**Calculated effective hole mass and band gap of crystals of three elements**

We calculated the effective hole mass and band gap of 10 crystals of three elements using PW91 as implemented in GPAW 26.7.0. The table below collects the values. The atomic positions and cells came from an earlier relaxation with PBEsol. The mean atomic mass in the table was not a result of the calculations. It followed directly from the chemical formula.

```
crystal,structure,mean atomic mass (u),hole mass (mₑ),band gap (eV)
GeSn3O8,P-4m2,46.40,2.46,0.793
CdCO3,R-3c,34.48,1.67,2.861
GaInO3,R3c,46.51,1.53,1.811
LuTaO4,P-4m2,69.99,1.44,2.027
ScTaO4,P-4m2,48.32,1.22,2.573
Mg3Ti2O7,Cmc2_1,23.39,1.02,2.946
Al5GaN6,P31m,24.06,0.65,3.835
Y5GaN6,P-6m2,49.86,0.32,1.010
GaB3P4,Amm2,28.26,0.26,0.396
Ga3AsP2,P3m1,57.67,0.17,1.264
```

The band gaps did not follow the effective hole masses in any evident way. At one end of the range was GeSn3O8, with an effective hole mass of 2.46 mₑ. At the other was Ga3AsP2, with 0.17 mₑ.